For 7 point defects in crystals that contain strontium, the maximum atomic orbital moment and maximum atomic spin moment listed in the table are results of calculations carried out with VASP 6.6.1 at the PBEsol+SOC level. The geometries entering these calculations stem from an earlier relaxation with r2SCAN.

```
crystal   crystal structure                      defect  max. orbital moment of an atom (μB)  max. spin moment of an atom (μB)
SrTiO3               I4/mcm  Mn-doped, cell of 40 atoms                                0.023                              2.59
SrPdAs             P6_3/mmc  Co-doped, cell of 24 atoms                                0.078                              1.53
SrRu2O6               P-31m  Cl-doped, cell of 27 atoms                                0.010                              0.57
SrMoO4               I4_1/a  Ti-doped, cell of 24 atoms                                0.005                              0.52
SrO               rock salt  Si-doped, cell of 32 atoms                                0.011                              0.46
SrO2                   Cmcm   Y-doped, cell of 36 atoms                                0.000                              0.41
Sr2In2O5               Ima2   P-doped, cell of 36 atoms                                0.000                              0.33
```

The data suggest that the maximum atomic spin moment is generally larger in crystals whose maximum atomic orbital moment is larger. One departure from the trend concerns Co-doped SrPdAs and Mn-doped SrTiO3. Although the maximum atomic orbital moment of Co-doped SrPdAs is larger, at 0.078 μB compared with 0.023 μB, its maximum atomic spin moment is smaller, 1.53 μB against 2.59 μB.